What this table holds is the elastic constant C11, lattice parameter a and density of 6 crystals with the fcc structure. None of it is measured: every value comes from EAM calculations run in LAMMPS 22 Jul 2025.

| crystal | C11 (GPa) | a (Å) | density (g/cm³) |
|---|---|---|---|
| Cu | 170 | 3.6149 | 8.94 |
| Zr | 108 | 4.5317 | 6.51 |
| Ru | 559 | 3.8541 | 11.73 |
| Co | 213 | 3.5486 | 8.76 |
| Mg | 44 | 4.4937 | 1.78 |
| Re | 495 | 3.8967 | 20.90 |

Re comes out with the highest density in the table, 20.90 g/cm³, while Mg has the lowest, 1.78 g/cm³. Looking across the table, a higher density tends to come with a higher elastic constant C11. An exception is Cu: its density is higher than that of Co (8.94 g/cm³ against 8.76 g/cm³), yet its elastic constant C11 is lower (170 GPa against 213 GPa).